Crystals of the ReO3 type and their calculated density and mean nearest-neighbour distance

The table below lists the density and mean nearest-neighbour distance of 6 crystals of the ReO3 type, as calculated with LDA in CP2K. It should be kept in mind that the mean atomic mass follows from the formula alone and is not a computed result.

| crystal | density (g/cm³) | mean nearest-neighbour distance (Å) | mean atomic mass (u) |
|---|---|---|---|
| AlF3 | 3.075 | 1.783 | 20.99 |
| GaF3 | 4.002 | 1.873 | 31.68 |
| Cu3N | 6.448 | 1.875 | 51.16 |
| FeF3 | 3.442 | 1.895 | 28.21 |
| InF3 | 4.099 | 2.057 | 42.95 |
| SbF3 | 3.535 | 2.190 | 44.69 |

On the whole, crystals with a higher mean atomic mass also have a higher density. One exception is SbF3. Its mean atomic mass of 44.69 u exceeds the 31.68 u of GaF3, while its density, at 3.535 g/cm³, is lower than that of GaF3, at 4.002 g/cm³. One might expect SbF3, with its heavier atoms, to be the denser of the two. It is not, because each atom takes up more room: 21.0 Å³ as against 13.1 Å³ for GaF3. As density equals mean atomic mass divided by volume per atom, this is the whole explanation. The density increases steadily along AlF3 3.075 g/cm³, GaF3 4.002 g/cm³, InF3 4.099 g/cm³, where one element is replaced by the next one down its group. It is known that LDA slightly underestimates volumes, which makes the calculated densities slightly too high.